The table below lists the density of states near the Fermi level, density and mean nearest-neighbour distance of 15 crystals of space group R3m that contain tin, which I calculated with PBE in VASP 6.6.1.

| crystal | DOS within 0.2 eV of the Fermi level (states/eV per atom) | density (g/cm³) | mean nearest-neighbour distance (Å) |
|---|---|---|---|
| SnPb3 | 0.254 | 7.28 | 2.99 |
| Ge3SnPb4 | 0.202 | 6.88 | 2.78 |
| SnPbBiP | 0.413 | 6.73 | 2.81 |
| Si4Ge4SnC | 0.117 | 4.22 | 2.35 |
| Si3Ge4Sn | 0.054 | 4.31 | 2.45 |
| SiSn2Pb | 0.145 | 5.78 | 2.72 |
| SnC4 | 0.298 | 5.84 | 1.80 |
| SnPbSbP | 0.428 | 5.89 | 2.78 |
| SiSn5Pb4 | 0.231 | 6.41 | 2.86 |
| Si3Ge5Sn2 | 0.064 | 4.55 | 2.48 |
| SiGe3Sn6 | 0.150 | 5.12 | 2.68 |
| Ge2Sn5C3 | 0.215 | 6.03 | 2.38 |
| Pd5SnBi | 0.508 | 10.97 | 2.69 |
| Si2GeSn | 0.058 | 4.14 | 2.47 |
| SiSn3 | 0.079 | 4.95 | 2.69 |

I find the highest density of states near the Fermi level for Pd5SnBi, at 0.508 states/eV per atom, and the lowest for Si3Ge4Sn, at 0.054 states/eV per atom. Broadly, I see density of states near the Fermi level and density rising and falling together here, in the sense that a higher density of states near the Fermi level tends to come with a higher density. Compare SnC4 and Ge3SnPb4. The density of states near the Fermi level is 0.298 states/eV per atom for SnC4 and 0.202 states/eV per atom for Ge3SnPb4, the density 5.84 g/cm³ and 6.88 g/cm³. Here the crystal with the higher density of states near the Fermi level has the lower density, contrary to the trend. The 8 crystals that contain silicon have a mean density of states near the Fermi level of 0.112 states/eV per atom, the others one of 0.331 states/eV per atom.